Calculations with r2SCAN, run in VASP 6.6.1, provide the band gap, formation energy and effective hole mass of the 8 crystals of space group P3m1 that contain phosphorus below.

| crystal | band gap (eV) | formation energy (eV/atom) | hole mass (mₑ) |
|---|---|---|---|
| AlInSbP | 0.430 | -0.3347 | 0.21 |
| B3AsP2 | 1.262 | -0.3458 | 0.25 |
| Al3SbAsP | 0.792 | -0.4785 | 0.27 |
| Al2InAsP2 | 1.704 | -0.5637 | 0.29 |
| AlGaBP3 | 1.282 | -0.3430 | 0.29 |
| Al3As2P | 1.729 | -0.6633 | 0.30 |
| AlGa4InP6 | 1.393 | -0.4999 | 0.36 |
| Al5In3P8 | 1.555 | -0.5702 | 0.39 |

The band gap and the formation energy mostly run in opposite directions: a larger band gap usually comes with a lower formation energy. Against the trend, the formation energy of AlGaBP3 is higher than that of Al3SbAsP, -0.3430 eV/atom against -0.4785 eV/atom, although its band gap is larger, 1.282 eV against 0.792 eV.